The table below lists 11 point defects in crystals that contain titanium with their maximum atomic spin moment and gap between filled and empty levels, all calculated with HSEsol in the unnamed plane-wave code. The crystal structures used here had been relaxed beforehand with PBEsol.

| crystal | crystal structure | defect | max. spin moment of an atom (μB) | gap between filled and empty levels (eV) |
|---|---|---|---|---|
| TiPtGe | half-Heusler | Ti interstitial, cell of 49 atoms | 1.286 | 0.000 |
| SrTiO3 | P4/mmm | 16.7% V, +1.5% biaxial strain in the (001) plane | 0.752 | 2.085 |
| TiO2 | I4_1/amd | Ti vacancy, cell of 29 atoms | 0.638 | 0.000 |
| BaSrTi2O6 | R3m | Ti vacancy (site 1 of 2), cell of 29 atoms | 0.609 | 0.000 |
| HfTiO4 | C2/m | H interstitial, cell of 37 atoms | 0.603 | 1.315 |
| ZrTiPb2O6 | P4mm | Sb-doped, cell of 40 atoms | 0.455 | 0.153 |
| ZrTiO4 | Pmc2_1 | P-doped, cell of 24 atoms | 0.441 | 1.683 |
| BaTiO3 | P4mm | Ba vacancy, cell of 29 atoms | 0.399 | 0.000 |
| Sr2HfTiO6 | I4/m | Sr vacancy, cell of 39 atoms | 0.126 | 0.000 |
| La2TiBiO6 | R3 | Sn-doped, cell of 40 atoms | 0.116 | 1.438 |
| ZrHf2TiO8 | P-42m | La-doped, cell of 48 atoms | 0.068 | 0.000 |

We find no clear connection between the maximum atomic spin moment and the gap between filled and empty levels in these crystals. The largest maximum atomic spin moment in the table belongs to the Ti interstitial in TiPtGe (1.286 μB). The smallest maximum atomic spin moment belongs to La-doped ZrHf2TiO8 (0.068 μB).